This page lists the maximum shift of a host atom and defect formation energy of 12 aluminium vacancies. I calculated all values with PBEsol in VASP 6.6.1.

| crystal | crystal structure | defect | max. shift of a host atom (Å) | defect formation energy (eV) |
|---|---|---|---|---|
| TaNbAl6 | C2/m | Al vacancy (next to 8 Al, 1 Nb and 3 Ta), cell of 23 atoms | 0.15 | 2.82 |
| ZnAl4CdO8 | Cm | Al vacancy (site 2 of 4), cell of 27 atoms | 0.31 | 10.79 |
| Al2Ga3P5 | R3m | Al vacancy (site 2 of 2), cell of 29 atoms | 0.21 | 4.80 |
| GaAlN2 | Cm | Al vacancy (site 3 of 3), cell of 23 atoms | 0.27 | 9.35 |
| ZrHfAl4C5 | R3m | Al vacancy (site 2 of 4), cell of 32 atoms | 0.14 | 5.85 |
| AlGaInP3 | P3m1 | Al vacancy (site 2 of 2), cell of 35 atoms | 0.22 | 4.92 |
| InAlN2 | P3m1 | Al vacancy (site 2 of 2), cell of 31 atoms | 0.30 | 8.86 |
| ScAlN2 | Cmmm | Al vacancy, +1.6% biaxial strain in the (110) plane, cell of 31 atoms | 0.26 | 6.31 |
| Al2InN3 | P3m1 | Al vacancy (site 4 of 4), cell of 47 atoms | 0.24 | 8.18 |
| AlCu | P4/mmm | Al vacancy, cell of 31 atoms | 0.10 | 0.35 |
| Ti3Al8Mo | Imm2 | Al vacancy (site 1 of 8), cell of 23 atoms | 0.10 | 1.97 |
| La3Al11 | Immm | Al vacancy (12-fold site), cell of 27 atoms | 0.14 | 0.87 |

I see a general tendency for a larger maximum shift of a host atom to go with a higher defect formation energy. One case against the trend: for the Al vacancy in Al2Ga3P5 the maximum shift of a host atom is 0.21 Å and the defect formation energy is 4.80 eV, for the Al vacancy in ZrHfAl4C5 the maximum shift of a host atom is 0.14 Å and the defect formation energy is 5.85 eV. The larger maximum shift of a host atom here comes with the lower defect formation energy. Mean maximum shift of a host atom: 0.27 Å for the 4 crystals that contain nitrogen, 0.17 Å for all others.